## A table of minimum optical phonon frequency, elastic constant C13, lattice thermal conductivity at 300 K and maximum zone-centre phonon frequency without LO shift for crystals of space group R3m

The table lists the minimum optical phonon frequency, elastic constant C13, lattice thermal conductivity at 300 K and maximum zone-centre phonon frequency without LO shift of 9 crystals of space group R3m, calculated with PET-OMAD-S in UPET.

```
crystal      min. optical phonon at Γ (cm⁻¹)  C13 (GPa)  lattice thermal conductivity at 300 K (W/(m K))  max. phonon at Γ, no LO shift (cm⁻¹)
Mg2Cd2HgTe5                            13.91      27.37                                             1.71                                262.80
In5Sb4As                               25.30      25.86                                             8.44                                204.18
AlGa2In2Sb5                            26.97      23.87                                             9.27                                308.78
AlGa3InSb5                             28.27      24.83                                            10.88                                315.53
AlGa3InAs5                             35.65      32.55                                            14.81                                357.68
Si3Ge11                                36.11      33.66                                            28.50                                389.03
AlIn4P5                                39.65      39.93                                            28.83                                426.87
AlGa3InP5                              44.66      40.31                                            29.37                                439.18
AlGa3InN5                              68.70      85.44                                            61.68                                757.08
```

At the top of the lattice thermal conductivity at 300 K scale stands AlGa3InN5 with 61.68 W/(m K), at the bottom Mg2Cd2HgTe5 with 1.71 W/(m K). Arranging the crystals by minimum optical phonon frequency reproduces their sequence by lattice thermal conductivity at 300 K in full.